# Crystals that contain chlorine: density and volume per atom

For 9 crystals that contain chlorine we have calculated the density and volume per atom with r2SCAN, using the unnamed code, and the results are collected in the following table. The mean atomic mass in the table is not a result of the calculations. It follows directly from the formula.

| crystal | structure | mean atomic mass (u) | density (g/cm³) | volume per atom (Å³) |
|---|---|---|---|---|
| ScCl3 | ReO3 type | 37.8 | 2.1 | 30.56 |
| SrCaCl3 | P4mm | 46.8 | 2.4 | 32.06 |
| MnCl3 | ReO3 type | 40.3 | 2.5 | 26.61 |
| KZnCl3 | cubic perovskite | 42.2 | 3.0 | 23.53 |
| CsScCl3 | P6_3/mmc | 56.8 | 3.3 | 29.02 |
| Cs3Cl2 | P-3m1 | 93.9 | 3.5 | 44.15 |
| Ag2ClF | R-3m | 67.5 | 6.4 | 17.43 |
| TlCl | CsCl type | 119.9 | 7.0 | 28.27 |
| AuCl | I4_1/amd | 116.2 | 7.5 | 25.86 |

The density spans a range from 2.1 g/cm³ for ScCl3 up to 7.5 g/cm³ for AuCl. As a broad tendency, the crystals with the higher mean atomic mass are also those with the higher density, but the tendency admits exceptions. SrCaCl3 is an exception: its mean atomic mass is higher than that of MnCl3 (46.8 u against 40.3 u), yet its density is lower, 2.4 g/cm³ against 2.5 g/cm³. Density is the mean atomic mass divided by the volume per atom. The atoms of SrCaCl3 are heavier than those of MnCl3, but they also occupy more room, 32.06 Å³ against 26.61 Å³, and by enough to make SrCaCl3 the less dense crystal.